## A look at the band gaps of crystals of three elements

I ran LDA calculations in GPAW 26.7.0 for 6 crystals of three elements, and the table collects the resulting band gaps. The atomic positions and cells had been relaxed with PBE before I ran these calculations. The mean atomic mass in the table follows from the formula alone, not from any calculation.

| crystal | structure | band gap (eV) | mean atomic mass (u) |
|---|---|---|---|
| WGeO5 | I4mm | 1.56 | 48 |
| Zn3Te2S | I-4m2 | 0.75 | 81 |
| HfSiO4 | P-3m1 | 3.81 | 45 |
| Mn2ZnPt | P4mm | 0.00 | 93 |
| ZrHfO4 | Pc | 3.85 | 56 |
| LaCrGe3 | P6_3/mmc | 0.00 | 82 |

I see a general tendency for the mean atomic mass to be lower when the band gap is larger. It is a tendency, not a law. ZrHfO4 and WGeO5 break the pattern. With 3.85 eV, ZrHfO4 has the larger band gap (against 1.56 eV for WGeO5), while its mean atomic mass of 56 u is higher than the 48 u of WGeO5. Splitting the table in two, I get a mean band gap of 3.07 eV for the 3 crystals that contain oxygen and of 0.25 eV for the rest.